The table below gives volume per atom, minimum direct gap and electronic permittivity for 6 crystals of two elements, calculated with LDA using VASP.

| crystal | volume per atom (Å³) | minimum direct gap (eV) | electronic relative permittivity |
|---|---|---|---|
| HfO2 (I4_1/amd) | 13.5 | 4.605 | 4.17 |
| SiO2 (P4_32_12) | 14.1 | 5.505 | 2.31 |
| Ta2O5 (I4/mmm) | 18.6 | 1.531 | 4.22 |
| BeTe (zinc blende) | 21.6 | 3.561 | 7.49 |
| ZnSe (wurtzite) | 21.7 | 1.302 | 7.31 |
| SnO2 (Fd-3m) | 28.3 | 1.746 | 2.65 |

As a rule, the minimum direct gap is smaller where the volume per atom is larger. This is a tendency, not a strict law. Compare SiO2 with HfO2. Although SiO2 has the larger volume per atom (14.1 Å³, against 13.5 Å³), its minimum direct gap of 5.505 eV is larger than the 4.605 eV of HfO2.